**Mean nearest-neighbour distance and formation energy computed for crystals of space group Cm**

The table below gives the mean nearest-neighbour distance and formation energy of 17 crystals of space group Cm. All values come from MACE-MPA-0 calculations carried out in MACE.

```
crystal	mean nearest-neighbour distance (Å)	formation energy (eV/atom)
La4LuYO9	2.3006	-3.60
Al2BN3	1.7114	-1.16
BaSrTi2O6	2.0501	-3.26
AlIn5Sb6	2.7979	-0.12
TiNi2Pt2Mo	2.6531	-0.46
InB5As6	2.1260	0.15
Si2SnC2	1.9289	0.43
Ga5Sb2As2P	2.4889	-0.27
ZrHf5C3N3	2.2818	-1.33
Ga2In2Sb3P	2.6033	-0.14
MnZnSeS	2.4058	-0.64
Ga3Sn	2.5983	0.04
B5AsP2N2	1.7507	-0.19
Al5SbAs5P	2.4586	-0.36
Mg2ZrGeN4	1.9304	-0.58
Sn2Pb3SeS4	2.9596	-0.49
Na4Mg4SbP3	2.6592	-0.41
```

Among these crystals, Si2SnC2 has the highest formation energy, 0.43 eV/atom, and La4LuYO9 the lowest, -3.60 eV/atom. Knowing the formation energy of a crystal in this table tells little about its mean nearest-neighbour distance.